Calculated ionisation energy, electron affinity and band gap for films that contain silicon

The table lists ionisation energy, electron affinity and band gap for 11 films that contain silicon. All values were calculated with r2SCAN in VASP 6.6.1. Structure relaxation was done separately, with PBE.

```
crystal            crystal structure                    film  ionisation energy (eV)  electron affinity (eV)  band gap (eV)
K2SiF6(110)                    Fm-3m                  11.7 Å                    8.79                    1.01          7.776
K2SiHF5(110)                       –  12 Å, H at the surface                    6.19                    0.54          5.649
SiO2(0001)                    P3_221                   9.2 Å                    8.76                    4.68          4.082
K2Si2Pb2O7(10-10)                P-3                  14.9 Å                    4.92                    1.43          3.491
SiS2(110)                      I-42d                  12.0 Å                    7.06                    4.27          2.791
MgSiN2(11-20)                   P3m1                   4.7 Å                    5.32                    3.46          1.869
Si3Sn(11-20)                    P3m1         8.1 Å, H-capped                    4.92                    3.15          1.767
Si5Ge(11-20)                    P3m1         7.8 Å, H-capped                    4.88                    3.41          1.466
CdSiAs2(110)                   I-42d                   8.5 Å                    5.33                    4.32          1.009
PtSiS(001)                     P2_13                  11.7 Å                    5.67                    4.94          0.729
Si2Ge2SnC(010)                    Cm                   7.4 Å                    4.78                    4.38          0.397
```

Band gap and ionisation energy tend to move together. Where the band gap is larger, the ionisation energy is mostly higher. One exception is K2Si2Pb2O7(10-10) compared with PtSiS(001). The band gap of K2Si2Pb2O7(10-10) is larger (3.491 eV against 0.729 eV). Its ionisation energy, 4.92 eV, is still lower than the 5.67 eV of PtSiS(001).